For each of 8 crystals of space group P6_3/mmc, the density, mean nearest-neighbour distance and formation energy were calculated with PET-OMat-S, using UPET, and are entered in the table.

```
crystal   density (g/cm³)  mean nearest-neighbour distance (Å)  formation energy (eV/atom)
Ti3SiC2             4.472                                2.212                       −0.87
Hf3Al3C5            8.514                                2.133                       −0.64
HfNi3              11.476                                2.556                       −0.53
Ni2Ge               8.878                                2.394                       −0.28
NiAs                6.452                                2.339                       −0.04
Cu3Sn               8.858                                2.638                       −0.01
Cr3Ge               7.724                                2.473                        0.04
Au2Pt              18.705                                2.720                        0.10
```

Where the formation energy is higher, the mean nearest-neighbour distance tends to be larger as well. Against the trend, NiAs has a mean nearest-neighbour distance of 2.339 Å, smaller than the 2.556 Å of HfNi3, even though its formation energy of −0.04 eV/atom is higher than the −0.53 eV/atom of HfNi3. Range of mean nearest-neighbour distance: from 2.133 Å for Hf3Al3C5 up to 2.720 Å for Au2Pt.